The table below lists the maximum atomic spin moment and gap between filled and empty levels of 12 point defects in crystals that contain oxygen, all calculated with mBEEF in VASP. Before the calculations, all structures were relaxed with a different method, HSE06.

| crystal | crystal structure | defect | max. spin moment of an atom (μB) | gap between filled and empty levels (eV) |
|---|---|---|---|---|
| BiFeO3 | R3c | Rh-doped, cell of 40 atoms | 3.980 | 1.5 |
| GeO2 | P3_121 | Fe-doped, cell of 27 atoms | 3.220 | 1.1 |
| Si2N2O | Cmc2_1 | Mn-doped, cell of 40 atoms | 2.656 | 1.2 |
| MgO | rock salt | Pd-doped, cell of 54 atoms | 1.317 | 1.8 |
| MgVO3 | Cmcm | N-doped, cell of 40 atoms | 1.076 | 1.0 |
| Al2O3 | R-3c | Ru-doped, cell of 70 atoms | 0.841 | 1.1 |
| Na3InP2O8 | C2/m | Sn-doped, cell of 56 atoms | 0.676 | 1.0 |
| Nb2O5 | C2/c | Zr-doped, cell of 28 atoms | 0.641 | 0.8 |
| LiNbO3 | R3c | La-doped, cell of 40 atoms | 0.546 | 1.1 |
| SrLu2O4 | Cmcm | In-doped, cell of 28 atoms | 0.426 | 0.6 |
| LuVO4 | I4_1/amd | 4.17% P | 0.358 | 0.8 |
| Ti4Bi2O11 | C2/m | P-doped, cell of 34 atoms | 0.324 | 0.5 |

Of the crystals in the table, Rh-doped BiFeO3 has the largest maximum atomic spin moment, 3.980 μB, and P-doped Ti4Bi2O11 has the smallest, 0.324 μB. Compare the maximum atomic spin moment with the gap between filled and empty levels: where one is larger, the other is usually larger too. A counterexample is found in N-doped MgVO3 and La-doped LiNbO3: 1.076 μB against 0.546 μB in maximum atomic spin moment, so N-doped MgVO3 has the larger maximum atomic spin moment, but 1.0 eV against 1.1 eV in gap between filled and empty levels, so its gap between filled and empty levels is smaller. Compare also Fe-doped GeO2 with Pd-doped MgO. With 3.220 μB against 1.317 μB, Fe-doped GeO2 has the larger maximum atomic spin moment, while its gap between filled and empty levels is smaller: 1.1 eV for Fe-doped GeO2 and 1.8 eV for Pd-doped MgO.